The table below lists the densities of states near the Fermi level of 12 crystals that contain silver, which I calculated with r2SCAN+D3(BJ) in GPAW 26.7.0. The crystal structures had been relaxed beforehand with a different method, PBEsol. The mean atomic mass in the table is not a result of the calculations. It follows directly from the formula.

| crystal | structure | mean atomic mass (u) | DOS within 0.2 eV of the Fermi level (states/eV per atom) |
|---|---|---|---|
| CdAgN | P-6m2 | 78.1 | 0.06 |
| AgHgN | P-6m2 | 107.5 | 0.10 |
| Cu3Ag3SnSb | Pmm2 | 94.3 | 0.20 |
| Cu3Ag3SnBi | Pmm2 | 105.2 | 0.23 |
| AgAu2 | P6_3/mmc | 167.3 | 0.24 |
| Li2AgSn | F-43m | 60.1 | 0.25 |
| Al2Cu2Ag2Au3 | P3m1 | 109.7 | 0.26 |
| LiAg | CsCl type | 57.4 | 0.27 |
| InAg | P4/mmm | 111.3 | 0.31 |
| CuAgAuSn | P3m1 | 121.8 | 0.33 |
| CuAgAuBi | P3m1 | 144.3 | 0.35 |
| CuAgN | P-6m2 | 61.8 | 0.38 |

A plot of mean atomic mass against density of states near the Fermi level for these crystals would show no clear trend. Keep in mind that some of these crystals exist only on paper, and calculations like these do not show which of them can be made.